## Computed maximum zone-centre phonon frequency without LO shift, formation energy and minimum optical phonon frequency of crystals that contain vanadium

This log entry collects the maximum zone-centre phonon frequency without LO shift, formation energy and minimum optical phonon frequency of 7 crystals that contain vanadium, calculated at the PBE level in CP2K 2026.2.

```
crystal           max. phonon at Γ, no LO shift (cm⁻¹)  formation energy (eV/atom)  min. optical phonon at Γ (cm⁻¹)
VWSi2 (Pmmm)                                       405                       −0.07                          −128.92
TiVGe4 (F222)                                      311                       −0.25                            74.20
TiVSi2 (Pmmm)                                      424                       −0.42                            75.85
Ti2NbVSi4 (Pmmm)                                   407                       −0.42                            53.34
TaV3C4 (Pm-3m)                                     724                       −0.53                           185.33
VN (NiAs type)                                     695                       −1.14                           242.95
BiVO4 (P2/m)                                       677                       −1.51                          −437.73
```

As a rule, though with exceptions, the formation energy is lower in crystals whose maximum zone-centre phonon frequency without LO shift is higher. Not every pair follows the tendency. The maximum zone-centre phonon frequency without LO shift of TaV3C4 is higher than that of BiVO4 (724 cm⁻¹ versus 677 cm⁻¹), while its formation energy of −0.53 eV/atom is higher than the −1.51 eV/atom of BiVO4. In this table, a minus sign on a phonon frequency means that the frequency is imaginary, and with such a mode the structure cannot be stable in its present form.